## Computed mean nearest-neighbour distance and density for crystals of space group C2/m

Here are 10 crystals of space group C2/m. We calculated their mean nearest-neighbour distance and density with PET-MAD-S 1.6+D3(BJ), using UPET 0.3.1.

```
crystal,mean nearest-neighbour distance (Å),density (g/cm³)
In2Ge2O7,1.8124,5.71
Sc4GaN5,2.1900,4.91
Zr2Hf3S10,2.5455,5.11
SnSeS,2.6225,5.16
LiBiCl4,2.6298,3.88
Al4RuOs,2.5795,8.12
BiBr,2.9355,6.77
WTeSe,2.5934,9.31
Li4AgF5,1.9864,4.04
LaYN2,2.4686,6.55
```

The mean nearest-neighbour distance runs from 1.8124 Å for In2Ge2O7 up to 2.9355 Å for BiBr. The mean nearest-neighbour distance doesn't tell you much about the density here. They aren't related in any clear way. Zr2Hf3S10 and Al4RuOs have nearly equal mean nearest-neighbour distances, 2.5455 Å and 2.5795 Å. Their densities differ clearly, 5.11 g/cm³ and 8.12 g/cm³.